### Computed band gap and maximum atomic spin moment for a set of crystals that contain manganese

The following table lists 6 crystals that contain manganese together with their band gap and maximum atomic spin moment, values that were obtained from HSE03 calculations carried out in VASP. The crystal structures used in these calculations had previously been relaxed with rev-vdW-DF2.

| crystal | structure | band gap (eV) | max. spin moment of an atom (μB) |
|---|---|---|---|
| MnCl2 | R-3m | 4.17 | 4.6 |
| MnPS3 | C2/m | 2.45 | 4.5 |
| MnNiP2S6 | C2 | 1.96 | 4.4 |
| MnGeBi2Te5 | P3m1 | 0.82 | 4.5 |
| MnGa2GeTe5 | P3m1 | 0.00 | 4.2 |
| MnIn2GeTe5 | P3m1 | 0.00 | 4.4 |

The largest maximum atomic spin moment in the table is found for MnCl2, namely 4.6 μB, and the smallest for MnGa2GeTe5, namely 4.2 μB. In most cases, a crystal whose band gap is larger than that of another also has the larger maximum atomic spin moment of the two, though some pairs depart from this pattern.

MnNiP2S6 runs against this tendency: its band gap of 1.96 eV is larger than that of MnGeBi2Te5 (0.82 eV), yet its maximum atomic spin moment, 4.4 μB, is smaller than the 4.5 μB found for MnGeBi2Te5. For the 3 crystals that contain germanium, the maximum atomic spin moment averages 4.4 μB, whereas for the remaining crystals it averages 4.5 μB.